Let us work through a set of 9 crystals of space group P6_222. Their formation energy, lattice parameter a and net spin moment per atom were calculated with VASP 6.6.1 at the PBE level and are listed below. The mean atomic mass needs no calculation of the electronic structure. The formula is enough to give it.

```
crystal  formation energy (eV/atom)  mean atomic mass (u)  a (Å)  net moment per atom (μB)
LuCo2B                       −0.383                  75.9   5.06                     0.000
LaNi2B                       −0.372                  66.8   5.48                     0.000
LaCo2B                       −0.195                  66.9   5.60                     0.000
Mg4NiCu                      −0.152                  36.6   5.22                     0.000
VMoGe4                       −0.073                  72.9   5.15                     0.061
LaMn2C                        0.154                  65.2   5.19                     1.219
CoCuHg4                       0.234                 154.1   5.44                     0.170
FeNiHg4                       0.255                 152.8   5.39                     0.493
MnMoPb4                       0.337                 163.3   5.81                     0.180
```

The mean net spin moment per atom is 0.000 μB for the 3 crystals that contain boron and 0.354 μB for those that do not. In most rows, the formation energy is higher when the net spin moment per atom is larger. This is a tendency rather than a strict rule. A departure from this is found for LaMn2C and MnMoPb4. Although the net spin moment per atom of LaMn2C is larger (1.219 μB versus 0.180 μB), its formation energy is lower (0.154 eV/atom versus 0.337 eV/atom).